Calculations with rev-vdW-DF2, carried out in VASP, provide the work function and density of states near the Fermi level of the 8 films that contain zirconium listed in the table below. Structural relaxation had been carried out beforehand with PBEsol, and the resulting structures were used without further change.

| crystal | crystal structure | film | work function (eV) | DOS within 0.2 eV of the Fermi level (states/eV per atom) |
|---|---|---|---|---|
| Zr3Ti2B10(11-20) | – | 8 Å, Ti at the surface | 4.805 | 0.48 |
| ZrCo2Si2(100) | I4/mmm | 9.3 Å | 4.729 | 0.92 |
| Zr3Hf2B10(11-20) | – | 8 Å, Hf at the surface | 4.560 | 0.46 |
| ZrB2(11-20) | – | 8 Å, Zr at the surface | 4.232 | 0.46 |
| ZrN(10-10) | NiAs type | 11.0 Å | 4.187 | 0.37 |
| ZrTiSi2(100) | Pmn2_1 | 7.4 Å | 3.973 | 0.62 |
| Sc2Zr3B10(11-20) | – | 8 Å, Sc at the surface | 3.957 | 0.41 |
| Zr2AsN(110) | – | 8 Å, As at the surface | 3.755 | 0.52 |

Of the crystals in the table, Zr3Ti2B10(11-20) has the largest work function (4.805 eV) and Zr2AsN(110) the smallest (3.755 eV). There is no evident relation in this table between the work function of a crystal and its density of states near the Fermi level.